Computed Poisson's ratio and shear modulus across crystals of space group Pmmm

We report the Poisson's ratio and shear modulus of 14 crystals of space group Pmmm, calculated at the PET-OMat-S level with UPET 0.3.1.

\begin{tabular}{lrr}
\hline
crystal & Poisson's ratio & shear modulus (GPa) \\
\hline
MnFeCo2Ni2Pt2 & 0.250 & 92.7 \\
TaCoIrRu & 0.272 & 142.4 \\
NbCoNiRu & 0.279 & 111.7 \\
CoNiPdRu & 0.302 & 86.5 \\
Ta3Ge5 & 0.303 & 62.7 \\
Mn2Al4NiAg & 0.311 & 55.0 \\
FeCoCuPd & 0.321 & 65.4 \\
Nb2GaRh & 0.326 & 68.3 \\
AlCoNiIr & 0.337 & 74.4 \\
Ti2AlSb & 0.340 & 37.2 \\
ScCrH2 & 0.353 & 25.9 \\
InNi3 & 0.364 & 45.0 \\
Al4NiCu2Ag & 0.371 & 33.4 \\
Ta3Nb4W & 0.437 & 24.4 \\
\hline
\end{tabular}

Poisson's ratios range from 0.250 for MnFeCo2Ni2Pt2 to 0.437 for Ta3Nb4W. A higher Poisson's ratio mostly goes with a lower shear modulus, though not in every case. This does not hold for AlCoNiIr and Ta3Ge5: AlCoNiIr has the higher Poisson's ratio (0.337 against 0.303), but its shear modulus is higher (74.4 GPa against 62.7 GPa). On average, Poisson's ratio is 0.293 for the 6 crystals that contain cobalt and 0.351 for the rest.